### Point defects in crystals that contain hafnium, maximum atomic spin moment and maximum gap near the Fermi level

Below are 13 point defects in crystals that contain hafnium with their maximum atomic spin moment and maximum gap near the Fermi level. All values were calculated in CP2K at the PBE level. Geometries: taken from a prior relaxation with PBEsol.

```
crystal,crystal structure,defect,max. spin moment of an atom (μB),max. gap near the Fermi level (eV)
ZrHfSi2O8,I-4m2,"Zr vacancy, cell of 47 atoms",0.351,4.41
HfSiO4,P2_1,"B-doped, cell of 24 atoms",0.445,4.09
Zr3HfO8,Pmm2,"Li interstitial, cell of 25 atoms",0.370,3.65
HfZn2GeO6,R3,"Hf vacancy, cell of 39 atoms",0.000,3.27
Hf2SiSnO8,I-4m2,"In-doped, cell of 48 atoms",0.117,3.22
ZrHfO4,P-4m2,12.5% Bi,0.212,2.97
ZrHf3O8,Pmm2,6.25% N,0.714,2.96
Cs2HfCl6,Fm-3m,"Hf vacancy, cell of 35 atoms",0.796,2.39
Zr2HfTiO8,C222,25% V,1.047,1.96
HfTiPb2O6,Pmm2,"Ti-on-Pb antisite, cell of 30 atoms",1.328,1.89
Ba2HfTiO6,P4mm,"N-doped, cell of 30 atoms",0.846,1.54
ZrHfN2Cl2,–,"Te-doped, sheet, cell of 24 atoms",0.740,1.17
ZrHfTi2O8,Cmm2,6.25% P,0.795,0.70
```

The Ti-on-Pb antisite in HfTiPb2O6 has the largest maximum atomic spin moment, at 1.328 μB. The Hf vacancy in HfZn2GeO6 has the smallest, at 0.000 μB. The maximum gap near the Fermi level broadly runs against the maximum atomic spin moment: a larger maximum atomic spin moment usually comes with a smaller maximum gap near the Fermi level. The trend fails for the Zr vacancy in ZrHfSi2O8 and the Hf vacancy in HfZn2GeO6. Although the maximum atomic spin moment of the Zr vacancy in ZrHfSi2O8 is larger (0.351 μB, against 0.000 μB), its maximum gap near the Fermi level is larger, at 4.41 eV against 3.27 eV. Split by whether they contain titanium: 4 crystals do, with a mean maximum atomic spin moment of 1.004 μB, and the rest average 0.416 μB. Similar maximum atomic spin moment, different maximum gap near the Fermi level: the Hf vacancy in Cs2HfCl6 has 0.796 μB and 2.39 eV, ZrHfTi2O8 with 6.25% P has 0.795 μB and 0.70 eV.